# Poisson's ratio, elastic constant C12 and Young's modulus for a set of crystals of three elements

The entries in the table are the Poisson's ratio, elastic constant C12 and Young's modulus of 14 crystals of three elements, computed with r2SCAN in VASP.

| crystal | structure | Poisson's ratio | C12 (GPa) | Young's modulus (GPa) |
|---|---|---|---|---|
| HfWSi | P3m1 | 0.40 | 121 | 94.7 |
| KCoF3 | cubic perovskite | 0.39 | 87 | 60.5 |
| Mg4AsBr5 | P-62m | 0.35 | 34 | 27.2 |
| Mg3Se2S | I-4m2 | 0.34 | 29 | 50.8 |
| Cu3PSe4 | P-43m | 0.34 | 61 | 70.1 |
| In2AsN | P-4m2 | 0.33 | 54 | 86.2 |
| CdSnAs2 | I-42d | 0.30 | 44 | 66.9 |
| K4CdP2 | R-3m | 0.29 | 11 | 22.5 |
| HfRu2Sn | Heusler | 0.27 | 137 | 310.9 |
| Ga5BAs6 | P3m1 | 0.23 | 47 | 124.7 |
| IrSbTe | P2_13 | 0.23 | 61 | 218.4 |
| CaMg2As2 | P-3m1 | 0.20 | 36 | 98.4 |
| Hf3TaC4 | Pm-3m | 0.19 | 128 | 507.7 |
| Sc3AlN | Pm-3m | 0.18 | 54 | 219.8 |

Of the crystals listed, HfWSi has the highest Poisson's ratio, 0.40, and Sc3AlN the lowest, 0.18. The Young's modulus and the Poisson's ratio run roughly against each other: a higher Young's modulus usually comes with a lower Poisson's ratio. An exception is found in HfWSi and K4CdP2, where the crystal with the higher Young's modulus, HfWSi (94.7 GPa against 22.5 GPa), has the higher Poisson's ratio, 0.40 against 0.29.